Computed work function and density of states near the Fermi level for films that contain germanium

This table contains work function and density of states near the Fermi level of 10 films that contain germanium, computed at the r2SCAN level with GPAW.

\begin{tabular}{lrrrr}
\hline
crystal & crystal structure & film & work function (eV) & DOS within 0.2 eV of the Fermi level (states/eV per atom) \\
\hline
Pd6Si2Ge(10-10) & P-62m & 22.7 Å & 4.670 & 0.20 \\
NbGe2(11-20) & P6\_222 & 8.2 Å & 4.253 & 0.45 \\
TiNbGe4(110) & F222 & 8.6 Å & 4.080 & 0.64 \\
Hf2Ge(101) & I4/mcm & 8.2 Å & 3.564 & 0.62 \\
ZrTiSi3Ge(100) & C2 & 6.5 Å & 4.131 & 0.55 \\
NiGe(001) & Pnma & 11.5 Å & 4.558 & 0.42 \\
Ni2SiGe(001) & P2\_1/m & 17.0 Å & 4.572 & 0.33 \\
Mo2Si3Ge(010) & Amm2 & 6.8 Å & 4.220 & 0.63 \\
NiPdGe2(010) & Pmc2\_1 & 18.0 Å & 4.257 & 0.39 \\
CaPd2Ge2(100) & I4/mmm & 8.5 Å & 4.095 & 0.52 \\
\hline
\end{tabular}

In general, the density of states near the Fermi level is lower where the work function is larger. An exception is seen for Mo2Si3Ge(010) and CaPd2Ge2(100): Mo2Si3Ge(010) has the larger work function of the two (4.220 eV against 4.095 eV), yet its density of states near the Fermi level is higher (0.63 states/eV per atom against 0.52 states/eV per atom).

For Mo2Si3Ge(010) and NiPdGe2(010), the values of work function lie close together (4.220 eV, 4.257 eV), whereas those of density of states near the Fermi level do not (0.63 states/eV per atom, 0.39 states/eV per atom). At the top of the range in density of states near the Fermi level stands TiNbGe4(110) with 0.64 states/eV per atom. At the bottom stands Pd6Si2Ge(10-10) with 0.20 states/eV per atom.